The table below lists the bulk modulus and elastic constant C11 of 9 crystals that contain sulfur, calculated with SevenNet-l3i5 in SevenNet.

```
crystal     structure  bulk modulus (GPa)  C11 (GPa)
Hg4Te2SeS      P4/mmm               49.57      69.46
SrS         rock salt               47.72      97.84
LuS         rock salt               98.64     196.08
SnS         rock salt               58.12     123.28
MgZn3Se2S2        R3m               60.00      95.39
Cr2CdS4        spinel               77.47     102.36
Cd4Te2SeS        P3m1               38.40      54.51
Zr2TeS3          R-3m               37.65      55.59
LiGaS2           P3m1               20.11      41.30
```

The bulk modulus ranges from 20.11 GPa for LiGaS2 to 98.64 GPa for LuS. The elastic constant C11 and the bulk modulus tend to rise together: a higher elastic constant C11 usually comes with a higher bulk modulus. For SrS (elastic constant C11 97.84 GPa, bulk modulus 47.72 GPa) and Hg4Te2SeS (elastic constant C11 69.46 GPa, bulk modulus 49.57 GPa), the tendency fails: the higher elastic constant C11 belongs to SrS, yet its bulk modulus is lower.